For 16 crystals that contain nickel, the table gives the Fermi velocity, formation energy and mean nearest-neighbour distance, all calculated in VASP at the PBEsol level.

| crystal | structure | mean Fermi velocity (×10⁵ m/s) | formation energy (eV/atom) | mean nearest-neighbour distance (Å) |
|---|---|---|---|---|
| TaNiH | Amm2 | 4.37 | -0.102 | 1.8282 |
| Ni2HgGe | Heusler | 5.32 | 0.035 | 2.6185 |
| InNi3 | Pmmm | 2.27 | -0.010 | 2.4790 |
| FeNi3 | R-3m | 2.68 | -0.005 | 2.4578 |
| NiRuGe2 | Heusler | 3.70 | -0.082 | 2.5811 |
| NiPtW2 | Pmm2 | 3.72 | -0.109 | 2.6774 |
| Co2NiIr | P3m1 | 2.46 | 0.076 | 2.4575 |
| NiPdSn2 | P-3m1 | 7.51 | -0.427 | 2.6123 |
| CoNi2Pt | Cmmm | 2.50 | -0.018 | 2.5440 |
| FeNiPt2 | P3m1 | 3.60 | -0.036 | 2.5334 |
| ZnInNiBi | P3m1 | 8.17 | -0.059 | 2.5620 |
| Ni2RuSn | Heusler | 1.57 | 0.062 | 2.5860 |
| Mn2NiCu | R3m | 2.43 | 0.050 | 2.4040 |
| CoNiB2 | Amm2 | 3.38 | -0.376 | 1.9316 |
| NiPt | R-3m | 3.31 | -0.047 | 2.6033 |
| NiSn2 | P-3m1 | 9.05 | -0.106 | 2.5759 |

NiSn2 comes out on top for Fermi velocity with 9.05 ×10⁵ m/s, while Ni2RuSn sits at the bottom with 1.57 ×10⁵ m/s. In most cases, the crystals with a higher Fermi velocity show a lower formation energy. Ni2HgGe doesn't follow this tendency: its Fermi velocity is higher than that of CoNiB2 (5.32 ×10⁵ m/s against 3.38 ×10⁵ m/s), yet its formation energy is higher (0.035 eV/atom against -0.376 eV/atom). For the 3 crystals that contain tin, the mean Fermi velocity comes to 6.04 ×10⁵ m/s. The remaining crystals average 3.69 ×10⁵ m/s.